**Computed volume per atom and density of states near the Fermi level of crystals that contain tantalum**

Calculated volume per atom and density of states near the Fermi level are given here for 7 crystals that contain tantalum. The method is PBEsol, and the program is Quantum ESPRESSO. Unlike the other columns, the mean atomic mass follows directly from the formula.

| crystal | structure | mean atomic mass (u) | volume per atom (Å³) | DOS within 0.2 eV of the Fermi level (states/eV per atom) |
|---|---|---|---|---|
| Ta4V | Fmmm | 155 | 16.762 | 1.353 |
| Ta3Mo2 | Fmmm | 147 | 16.588 | 0.793 |
| SrTaSe2 | P-6m2 | 107 | 25.523 | 0.549 |
| ZrHf2TaN4 | P3m1 | 86 | 11.206 | 0.336 |
| Ti2Ta2NbC5 | R3m | 61 | 10.555 | 0.317 |
| HfTa2Nb2C5 | Cm | 79 | 11.186 | 0.311 |
| ScTaO2 | Pnnm | 64 | 10.646 | 0.301 |

Crystals with a higher mean atomic mass mostly have a larger volume per atom as well. The rule has exceptions. Compare Ta4V with SrTaSe2. The mean atomic mass of Ta4V is higher: 155 u against 107 u. The volume per atom of Ta4V is smaller: 16.762 Å³ against 25.523 Å³. The volume per atom is largest for SrTaSe2 (25.523 Å³). It is smallest for Ti2Ta2NbC5 (10.555 Å³).